This table holds the calculated minimum direct gaps of 8 crystals that contain aluminium. The calculations were done in GPAW 26.7.0 at the PBE+D3 level. For the geometry, we used structures that had already been relaxed with PBEsol. The mean atomic mass in the table is not a calculated result. It follows directly from the formula.

```
crystal	minimum direct gap (eV)	mean atomic mass (u)
AlInO3 (R32)	2.885	38.0
Al3As2P (Cmc2_1)	1.972	43.6
AlGa2P3 (I-4m2)	1.806	43.2
AlGaInP3 (Cm)	1.700	50.7
Al3Sb2P (Cmc2_1)	1.382	59.2
AlCuSe2 (I-42d)	0.976	62.1
Al2SbP (R3m)	0.459	51.7
AlGaInSb3 (Cm)	0.190	96.1
```

Of all crystals here, AlGaInSb3 comes out with the smallest minimum direct gap, 0.190 eV. At the other end is AlInO3, with 2.885 eV. Crystals with a larger minimum direct gap mostly have a lower mean atomic mass.

Al3As2P and AlGa2P3 go against this tendency. With a minimum direct gap of 1.972 eV, Al3As2P is above AlGa2P3 (1.806 eV), while the mean atomic mass of Al3As2P, 43.6 u, is higher than that of AlGa2P3, 43.2 u. The mean minimum direct gap is 0.677 eV for the 3 crystals that contain antimony and 1.868 eV for all others.